Reading a table of crystals of two elements: densities of states near the Fermi level

The densities of states near the Fermi level of 15 crystals of two elements appear in the table that follows. They come from calculations with revPBE, carried out in GPAW. Before these calculations were made, each structure was relaxed using PBEsol. The mean atomic mass is not a result of the calculations. It follows directly from the chemical formula.

<table>
<tr><th>crystal</th><th>structure</th><th>DOS within 0.2 eV of the Fermi level (states/eV per atom)</th><th>mean atomic mass (u)</th></tr>
<tr><td>V3Au</td><td>Pm-3n</td><td>1.772</td><td>87.4</td></tr>
<tr><td>Zr2Ta3</td><td>R-3m</td><td>1.629</td><td>145.1</td></tr>
<tr><td>Fe4N</td><td>Pm-3m</td><td>1.278</td><td>47.5</td></tr>
<tr><td>Fe3Pd</td><td>P-6m2</td><td>1.229</td><td>68.5</td></tr>
<tr><td>Ag2F3</td><td>R-3c</td><td>1.081</td><td>54.5</td></tr>
<tr><td>Co2Ge</td><td>P6_3/mmc</td><td>1.009</td><td>63.5</td></tr>
<tr><td>TiRu</td><td>WC type</td><td>0.971</td><td>74.5</td></tr>
<tr><td>NbCu</td><td>R-3m</td><td>0.858</td><td>78.2</td></tr>
<tr><td>RuO2</td><td>rutile</td><td>0.567</td><td>44.4</td></tr>
<tr><td>Zn4Ni3</td><td>C2/m</td><td>0.522</td><td>62.5</td></tr>
<tr><td>Al4Co</td><td>I4/m</td><td>0.459</td><td>33.4</td></tr>
<tr><td>InCu</td><td>R-3m</td><td>0.399</td><td>89.2</td></tr>
<tr><td>NaCd</td><td>Pmmn</td><td>0.389</td><td>67.7</td></tr>
<tr><td>InPd</td><td>R-3m</td><td>0.387</td><td>110.6</td></tr>
<tr><td>TiSi2</td><td>Fddd</td><td>0.361</td><td>34.7</td></tr>
</table>

Knowing the density of states near the Fermi level of a crystal in this table tells us little about its mean atomic mass. At one end of the range of densities of states near the Fermi level stands V3Au, with 1.772 states/eV per atom. At the other end is TiSi2, with 0.361 states/eV per atom.